### Crystals that contain niobium and their density and mean nearest-neighbour distance

The density and mean nearest-neighbour distance were calculated for 9 crystals that contain niobium. The method is SevenNet-0. The program is SevenNet.

| crystal | structure | density (g/cm³) | mean nearest-neighbour distance (Å) |
|---|---|---|---|
| Ti5Nb2C3N4 | R3m | 5.99 | 2.15 |
| Ta2NbCo9 | P4/mmm | 11.28 | 2.57 |
| NbW2CN2 | P3m1 | 12.87 | 2.16 |
| NaNbO3 | R-3 | 4.03 | 2.01 |
| ZrNbN2 | Pmma | 7.57 | 2.27 |
| NbMoSiC | P3m1 | 7.01 | 2.31 |
| Sr2TiNbO6 | P4/mmm | 5.26 | 2.17 |
| Ta2NbCrN4 | P3m1 | 9.73 | 1.95 |
| Ta4NbWCN5 | Pm | 13.10 | 2.11 |

The mean nearest-neighbour distance ranges from 1.95 Å for Ta2NbCrN4 to 2.57 Å for Ta2NbCo9. The mean nearest-neighbour distance and the density show no clear relation in this table. For Ti5Nb2C3N4, the mean nearest-neighbour distance is 2.15 Å and the density is 5.99 g/cm³. For NbW2CN2, they are 2.16 Å and 12.87 g/cm³. So the mean nearest-neighbour distance matches closely, but the density clearly differs.